Computed formation energy, lattice parameter a and density of states near the Fermi level for crystals of space group P-6m2 that contain iodine

I calculated the formation energy, lattice parameter a and density of states near the Fermi level of 9 crystals of space group P-6m2 that contain iodine with LDA in SIESTA, and the table below lists the results. I took the mean atomic mass from the formula, not from the calculations.

```
crystal	formation energy (eV/atom)	mean atomic mass (u)	a (Å)	DOS within 0.2 eV of the Fermi level (states/eV per atom)
WMoBi2I2	0.3832	158.59	3.38	0.97
WMoSb2I2	0.2653	129.52	3.37	0.92
WSbI	0.3875	144.17	3.35	0.90
WAsI	0.2356	128.55	3.36	0.77
WMoAs2I2	0.1475	113.91	3.35	0.76
NbBi2SbI2	-0.0460	147.74	3.61	0.72
NbSbP2I2	-0.0519	88.40	3.58	0.70
TaAsI	-0.3096	127.59	3.51	0.52
Sn2SbI	-0.3188	121.52	4.26	0.17
```

On the whole the lattice parameter a falls as the formation energy rises, with some exceptions. One exception is WMoBi2I2: its formation energy is higher than that of WMoAs2I2 (0.3832 eV/atom against 0.1475 eV/atom), yet its lattice parameter a is larger (3.38 Å against 3.35 Å). Going down the group in the series WMoAs2I2 3.35 Å, WMoSb2I2 3.37 Å, WMoBi2I2 3.38 Å, the lattice parameter a rises at each step. Mean lattice parameter a: 3.36 Å over the 5 crystals that contain tungsten, 3.74 Å over all others.